# Table of density and volume per atom for crystals that contain niobium

We calculated the density and volume per atom of 13 crystals that contain niobium with LDA, using SIESTA, and the results are given below. The mean atomic mass came from the formula, not from the calculations.

| crystal | structure | density (g/cm³) | mean atomic mass (u) | volume per atom (Å³) |
|---|---|---|---|---|
| TaNbW2TeSe7 | Cm | 8.873 | 110.2 | 20.617 |
| ScNbBr2N2 | Pmm2 | 4.773 | 54.3 | 18.884 |
| NbMo | Cmmm | 9.762 | 94.4 | 16.062 |
| TiNb4Ru5 | P4/mmm | 10.244 | 92.5 | 14.992 |
| NbIr3 | Cu3Au type | 19.302 | 167.4 | 14.400 |
| Ti3NbSi8 | C222 | 4.660 | 38.4 | 13.696 |
| Sr2TiNbO6 | P4/mmm | 5.629 | 41.2 | 12.154 |
| Nb3WO8 | Cmmm | 7.233 | 49.2 | 11.299 |
| TaNbCo6 | P4/mmm | 11.595 | 78.4 | 11.232 |
| LiNb2AgO6 | R3 | 5.901 | 39.7 | 11.162 |
| Ta2Nb2MoC5 | R-3m | 10.954 | 70.4 | 10.668 |
| Ti2NbN3 | I4/mmm | 6.628 | 38.4 | 9.631 |
| LiNbO2 | P6_3/mmc | 5.945 | 33.0 | 9.207 |

For volume per atom, the extremes were TaNbW2TeSe7 at 20.617 Å³ and LiNbO2 at 9.207 Å³. As a tendency, crystals with a larger volume per atom also showed a higher mean atomic mass. Ti3NbSi8 and Ta2Nb2MoC5 went against this. Ti3NbSi8 had the larger volume per atom, 13.696 Å³ against 10.668 Å³, but its mean atomic mass, 38.4 u, was lower than the 70.4 u of Ta2Nb2MoC5. The tendency also failed for ScNbBr2N2 and NbIr3. Here ScNbBr2N2 was the crystal with the larger volume per atom, 18.884 Å³ compared with 14.400 Å³, and still its mean atomic mass was lower than that of NbIr3: 54.3 u against 167.4 u.

Some of these crystals exist only on paper, and the calculations did not show whether all of them can be made.